**Results for crystals that contain indium: formation energy and Poisson's ratio**

The table below lists the formation energy and Poisson's ratio of 15 crystals that contain indium, calculated with PBEsol in the unnamed code.

```
crystal           structure  formation energy (eV/atom)  Poisson's ratio
Ga3InN4              I4/mmm                     -0.0060           0.2442
Sc3AlGaInN6              Cm                     -1.1807           0.2472
Al3Ga2InAs2P4            Cm                     -0.4049           0.2684
GaInP2                 P3m1                     -0.2666           0.2725
Sc3Ga2InN6             P3m1                     -1.0244           0.2735
Al3Ga2InP6             P31m                     -0.4513           0.2743
Al3Ga2InSb6            P3m1                     -0.0905           0.2756
In2AsP                P-4m2                      0.0733           0.2963
In2BiAs               I-42d                     -0.0525           0.3089
AlGa2InO6             P-3m1                     -2.0450           0.3311
Sc2AlIn3N6               Cm                     -0.7638           0.3405
InCuSeS                  Cc                     -0.4617           0.3406
InCuPd2                P3m1                     -0.0132           0.3687
InAuSn         half-Heusler                     -0.2087           0.3952
InAu3BiSb            P2_1/m                     -0.0658           0.4081
```

In2AsP came out with the highest formation energy, 0.0733 eV/atom, while AlGa2InO6 had the lowest formation energy, -2.0450 eV/atom. We found no clear connection between the Poisson's ratio and the formation energy of these crystals.

Sc3Ga2InN6 and Al3Ga2InSb6 were close in Poisson's ratio, at 0.2735 and 0.2756, yet far apart in formation energy, at -1.0244 eV/atom and -0.0905 eV/atom. Averaged over the 3 crystals that contain scandium, the formation energy was -0.9896 eV/atom. For the remaining crystals the mean was -0.3327 eV/atom.